# Values of density of states near the Fermi level, Fermi velocity and density for crystals of space group P2/m

Each row holds one of 13 crystals of space group P2/m. The columns give density of states near the Fermi level, Fermi velocity and density. The values come from calculations with PBE in VASP 6.6.1.

<table>
<tr><th>crystal</th><th>DOS within 0.2 eV of the Fermi level (states/eV per atom)</th><th>mean Fermi velocity (×10⁵ m/s)</th><th>density (g/cm³)</th></tr>
<tr><td>NbW3</td><td>0.38</td><td>7.60</td><td>16.2</td></tr>
<tr><td>Al3Pt</td><td>0.28</td><td>6.47</td><td>6.8</td></tr>
<tr><td>Cu3Pt</td><td>0.40</td><td>6.27</td><td>12.2</td></tr>
<tr><td>TaNbMo2</td><td>0.69</td><td>5.87</td><td>11.5</td></tr>
<tr><td>ZrW2Mo</td><td>0.79</td><td>4.91</td><td>13.4</td></tr>
<tr><td>NiCu2Ag</td><td>0.54</td><td>4.84</td><td>9.2</td></tr>
<tr><td>TiW3</td><td>0.92</td><td>3.94</td><td>15.5</td></tr>
<tr><td>TiTaAg2</td><td>0.84</td><td>3.83</td><td>10.5</td></tr>
<tr><td>ScVMo2</td><td>1.05</td><td>3.62</td><td>7.3</td></tr>
<tr><td>Fe3Pt</td><td>0.74</td><td>3.56</td><td>11.5</td></tr>
<tr><td>NiPtRu2</td><td>1.55</td><td>3.00</td><td>13.9</td></tr>
<tr><td>Ti2CoMo</td><td>1.02</td><td>2.90</td><td>7.2</td></tr>
<tr><td>Mn2CoNi</td><td>1.49</td><td>2.09</td><td>8.3</td></tr>
</table>

Where the density of states near the Fermi level is higher, the Fermi velocity is usually lower. Compare TiW3 with Fe3Pt. The density of states near the Fermi level of TiW3 is higher: 0.92 states/eV per atom against 0.74 states/eV per atom. The Fermi velocity of TiW3 is higher: 3.94 ×10⁵ m/s against 3.56 ×10⁵ m/s. The density of states near the Fermi level is highest for NiPtRu2 (1.55 states/eV per atom). It is lowest for Al3Pt (0.28 states/eV per atom).